**Formation energy and mean nearest-neighbour distance of crystals of space group P3m1**

Calculations with PBEsol, performed in VASP 6.6.1, provide the formation energy and mean nearest-neighbour distance of the 8 crystals of space group P3m1 gathered in the following table.

| crystal | formation energy (eV/atom) | mean nearest-neighbour distance (Å) |
|---|---|---|
| Hf2Si6GeC7 | -0.070 | 1.9501 |
| YAlO3 | -3.114 | 1.9638 |
| BeCd3O4 | -1.240 | 1.9669 |
| GaIn3N4 | -0.124 | 2.0723 |
| Ga2InBiN2 | -0.057 | 2.1339 |
| Si3Ge9Sn4 | 0.080 | 2.4825 |
| FeCoPt | 0.017 | 2.4911 |
| InCu | 0.220 | 2.5900 |

Of all entries, InCu shows the largest mean nearest-neighbour distance and Hf2Si6GeC7 the smallest. A larger mean nearest-neighbour distance generally goes along with a higher formation energy in this set. An example of an exception is provided by BeCd3O4 and Hf2Si6GeC7. The mean nearest-neighbour distance is larger for BeCd3O4 (1.9669 Å) than for Hf2Si6GeC7 (1.9501 Å), but the formation energy is lower for BeCd3O4, at -1.240 eV/atom against -0.070 eV/atom. Consider YAlO3 and BeCd3O4: their mean nearest-neighbour distances nearly coincide (1.9638 Å and 1.9669 Å), whereas the formation energy is -3.114 eV/atom for the former and -1.240 eV/atom for the latter.